Table of minimum direct gap, effective electron mass and mean nearest-neighbour distance: crystals of space group Amm2

Calculated values of minimum direct gap, effective electron mass and mean nearest-neighbour distance follow for 7 crystals of space group Amm2. Method: PBE. Program: SIESTA.

| crystal | minimum direct gap (eV) | electron mass (mₑ) | mean nearest-neighbour distance (Å) |
|---|---|---|---|
| Sr2ZrHfO6 | 3.814 | 0.577 | 2.190 |
| CaZr2PbO6 | 3.279 | 0.786 | 2.144 |
| NaNbO3 | 2.919 | 0.497 | 2.030 |
| BaTiO3 | 2.826 | 0.841 | 2.073 |
| MgTa2SnO8 | 2.292 | 0.944 | 1.946 |
| TiSnO3 | 2.028 | 1.112 | 1.950 |
| MgNb2SnO8 | 1.986 | 1.039 | 1.944 |

The minimum direct gap and the mean nearest-neighbour distance broadly rise together in this table. One exception: NaNbO3 has a larger minimum direct gap than BaTiO3, 2.919 eV against 2.826 eV, but a smaller mean nearest-neighbour distance, 2.030 Å against 2.073 Å.